## Crystals of space group Amm2 compared by effective hole mass and density

This table gives the effective hole mass and density of 12 crystals of space group Amm2. The figures were calculated, using PBEsol within VASP 6.6.1.

```
crystal       hole mass (mₑ)  density (g/cm³)
GaInB2N4                0.50            5.917
Li5PS4Cl2               1.36            2.030
KYHf2O6                 1.58            7.115
Cs2Y2Hg2Se5S            0.44            5.895
KScSn2O6                1.56            5.208
Ba3SnO4                 0.66            6.285
In4SiSnO10              2.80            6.003
Hf3SnO8                 1.45            9.855
TaSn2BiO6               0.66            7.436
ZrSnPb2O6               0.64            8.503
SrZr3Pb2O9              1.70            7.080
ScInN2                  0.66            6.539
```

Sorting the crystals by effective hole mass does not bring any clear order to the density.